For 14 crystals that contain rhodium I calculated the density and volume per atom with MACE-MPA-0, using MACE. The results are in the table below. The mean atomic mass is not a calculated result. It follows from the formula.

| crystal | density (g/cm³) | mean atomic mass (u) | volume per atom (Å³) |
|---|---|---|---|
| RhIr (P-3m1) | 17.18 | 148 | 14.3 |
| TaCuRh3W (R3m) | 13.76 | 123 | 14.8 |
| Pd2Rh (CdI2 type) | 11.63 | 105 | 15.0 |
| RhRu7 (Amm2) | 12.11 | 101 | 13.9 |
| YRh2 (cubic Laves) | 8.94 | 98 | 18.3 |
| LaRh2Ge2 (I4/mmm) | 8.57 | 98 | 19.0 |
| SrRh2 (cubic Laves) | 8.30 | 98 | 19.6 |
| RhSbS (P2_13) | 7.54 | 86 | 18.9 |
| CaRh2 (cubic Laves) | 7.45 | 82 | 18.3 |
| V2CoRhGe2 (Pmn2_1) | 8.23 | 68 | 13.7 |
| Ta3RhO8 (P2/m) | 8.87 | 64 | 12.1 |
| Al4RhRu3 (Im-3m) | 7.86 | 64 | 13.6 |
| Co2NiRhP2 (P-62m) | 8.11 | 57 | 11.6 |
| CoCuRh4O8 (F-43m) | 6.89 | 47 | 11.4 |

Of all entries, RhIr has the highest density, at 17.18 g/cm³, and CoCuRh4O8 has the lowest, at 6.89 g/cm³. Sorting by density puts the crystals roughly, but not exactly, in order of rising mean atomic mass. One case against the trend: for Ta3RhO8 the density is 8.87 g/cm³ and the mean atomic mass is 64 u, for RhSbS the density is 7.54 g/cm³ and the mean atomic mass is 86 u. The higher density here comes with the lower mean atomic mass. RhSbS is less dense than Ta3RhO8 even though its atoms are heavier. The reason is that they take up more room, with a volume per atom of 18.9 Å³ against 12.1 Å³. Density is mean atomic mass over volume per atom, so the larger volume outweighs the extra mass.